Data on point defects in crystals that contain tungsten: change in volume per atom, density of states near the Fermi level and substitution energy

The table lists the change in volume per atom, density of states near the Fermi level and substitution energy of 12 point defects in crystals that contain tungsten, calculated with PBE in VASP.

| crystal | crystal structure | defect | change in volume (%) | DOS within 0.4 eV of the Fermi level (states/eV per atom) | substitution energy (eV) |
|---|---|---|---|---|---|
| WSiC2 | R3m | V-doped, cell of 28 atoms | −0.7 | 0.405 | −0.895 |
| Ta3WN4 | P-6m2 | Mo-doped, cell of 32 atoms | −0.1 | 0.248 | −0.481 |
| TaWSi4 | C2/m | Ti-doped, cell of 36 atoms | −0.3 | 0.261 | −0.120 |
| TiAl6W | P4/mmm | Nb-doped, cell of 32 atoms | 0.2 | 0.345 | −0.027 |
| Hf2TaWC3 | R3m | Nb-doped, cell of 28 atoms | 0.1 | 0.466 | 0.121 |
| W3MoSi8 | Pmmm | Al-doped, cell of 24 atoms | 0.6 | 0.179 | 0.122 |
| WSi2 | I4/mmm | Zr-doped, cell of 27 atoms | 2.1 | 0.209 | 0.161 |
| TaW2Si6 | C2/m | Hf-doped, cell of 27 atoms | 1.9 | 0.247 | 0.181 |
| RuWO4 | Cmmm | F-doped, −2% biaxial strain in the (010) plane, cell of 24 atoms | 0.1 | 0.433 | 0.340 |
| TiCo6W | P4/mmm | Zr-doped, cell of 32 atoms | 1.5 | 1.085 | 0.529 |
| Al4W | Cm | Cd-doped, cell of 30 atoms | 1.2 | 0.324 | 1.162 |
| WB2 | P6_3/mmc | Cl-doped, cell of 48 atoms | 4.4 | 0.287 | 8.688 |

- At 4.4 %, the change in volume per atom of Cl-doped WB2 is the largest in the table. The smallest is that of V-doped WSiC2, at −0.7 %.
- The change in volume per atom and the substitution energy tend to rise together: a larger change in volume per atom usually goes with a higher substitution energy.
- Zr-doped WSi2 departs from this pattern relative to Cd-doped Al4W. Its change in volume per atom is larger, 2.1 % against 1.2 %, while its substitution energy is lower, 0.161 eV against 1.162 eV.
- Another case runs against the trend: Al-doped W3MoSi8 has a larger change in volume per atom than F-doped RuWO4 (0.6 % and 0.1 %), but the substitution energy of Al-doped W3MoSi8 is lower, with 0.122 eV against 0.340 eV.

The energies listed are for neutral defects. The pure elements serve as the source and sink of exchanged atoms.